### Results: band gap on the k-point mesh, volume per atom and formation energy of crystals of space group Ima2

For 8 crystals of space group Ima2, we calculated the band gap on the k-point mesh, volume per atom and formation energy with PBE+U in VASP 6.6.1, and the results are collected below. A gap below 0.1 eV counts as zero.

| crystal | gap on the k-point mesh (eV) | volume per atom (Å³) | formation energy (eV/atom) |
|---|---|---|---|
| Li2CrCdF7 | 3.6 | 13.7 | -2.90 |
| Na2ZnFeF7 | 3.0 | 13.4 | -2.80 |
| Na2ZnCoF7 | 1.3 | 13.1 | -2.64 |
| Sr2MnInO5 | 1.2 | 14.4 | -2.54 |
| Ba2GaFeO5 | 2.2 | 15.1 | -2.51 |
| Ba2CrCoO5 | 1.0 | 16.2 | -2.36 |
| KVWO6 | 2.1 | 14.9 | -2.31 |
| MnAlHg2O5 | 0.0 | 12.7 | -1.67 |

Across these crystals, the volume per atom and the formation energy do not appear to be related in any obvious way. Of the crystals in the table, 3 contain fluorine. Their mean volume per atom is 13.4 Å³, while that of the others is 14.7 Å³.